## Distance to the site's neighbours and change in volume per atom in a set of point defects in crystals that contain cobalt

Using LAMMPS at the EAM level, I obtained the distance to the site's neighbours and change in volume per atom for 9 point defects in crystals that contain cobalt, as tabulated below.

| crystal | crystal structure | defect | mean distance to neighbours (Å) | change in volume (%) |
|---|---|---|---|---|
| FeCoNiPt | Pmmm | 12.5% Cu | 2.56 | 0.0 |
| Fe3Co2Ni7 | Pmmm | 7.14% Au | 2.56 | 2.1 |
| Fe3CoNi8 | Pmmm | 6.25% Au | 2.56 | 2.1 |
| Co3Ni4Pt | P4/mmm | 6.25% Cu | 2.55 | 0.2 |
| CoCu4 | C2/m | 8.33% Ni | 2.54 | −0.5 |
| Fe2Co3Ni3 | Pmmm | 16.7% Pt | 2.53 | 0.7 |
| Co2Ni9Pt | P4/mmm | 5.56% Cu | 2.50 | 0.3 |
| Fe6CoPt | P4/mmm | Au-doped, cell of 32 atoms | 2.50 | 1.2 |
| FeCo | C2/m | 12.5% Ni | 2.46 | 0.2 |

The 6 crystals that contain iron have a mean change in volume per atom of 1.1 %, against 0.0 % for the rest. Within this table, the change in volume per atom and the distance to the site's neighbours appear to be unrelated.